Crystals that contain scandium, calculated longitudinal speed of sound and elastic constant C11

This table contains 12 crystals that contain scandium and their longitudinal speed of sound and elastic constant C11, each calculated with PET-OMat-S in UPET 0.3.1.

```json
[
  {"crystal": "ScCo (CsCl type)", "longitudinal speed of sound (km/s)": 5.7, "C11 (GPa)": 185},
  {"crystal": "YSc4N5 (I4/mmm)", "longitudinal speed of sound (km/s)": 9.0, "C11 (GPa)": 373},
  {"crystal": "ScFe2 (cubic Laves)", "longitudinal speed of sound (km/s)": 5.3, "C11 (GPa)": 166},
  {"crystal": "Sc3Al3Ga2Ru (P-62m)", "longitudinal speed of sound (km/s)": 6.0, "C11 (GPa)": 160},
  {"crystal": "ScBO3 (R-3c)", "longitudinal speed of sound (km/s)": 8.8, "C11 (GPa)": 323},
  {"crystal": "ScRuBi2O6 (R3)", "longitudinal speed of sound (km/s)": 4.6, "C11 (GPa)": 201},
  {"crystal": "ScTlS2 (R-3m)", "longitudinal speed of sound (km/s)": 4.0, "C11 (GPa)": 91},
  {"crystal": "Sc3AlSi (Pm-3m)", "longitudinal speed of sound (km/s)": 6.7, "C11 (GPa)": 171},
  {"crystal": "Y3Sc2GaN6 (P3m1)", "longitudinal speed of sound (km/s)": 7.1, "C11 (GPa)": 309},
  {"crystal": "ScCd (CsCl type)", "longitudinal speed of sound (km/s)": 4.3, "C11 (GPa)": 85},
  {"crystal": "YScN2 (P4/mmm)", "longitudinal speed of sound (km/s)": 8.2, "C11 (GPa)": 345},
  {"crystal": "Y2ScGaN4 (R-3m)", "longitudinal speed of sound (km/s)": 6.6, "C11 (GPa)": 301}
]
```

In most cases, a higher longitudinal speed of sound goes with a higher elastic constant C11. Sc3Al3Ga2Ru and ScRuBi2O6 run against this tendency: Sc3Al3Ga2Ru has the higher longitudinal speed of sound (6.0 km/s against 4.6 km/s), yet its elastic constant C11 is lower (160 GPa against 201 GPa). Sc3AlSi and Y2ScGaN4 have nearly the same longitudinal speed of sound (6.7 km/s and 6.6 km/s), but their elastic constant C11 differs clearly: 171 GPa against 301 GPa.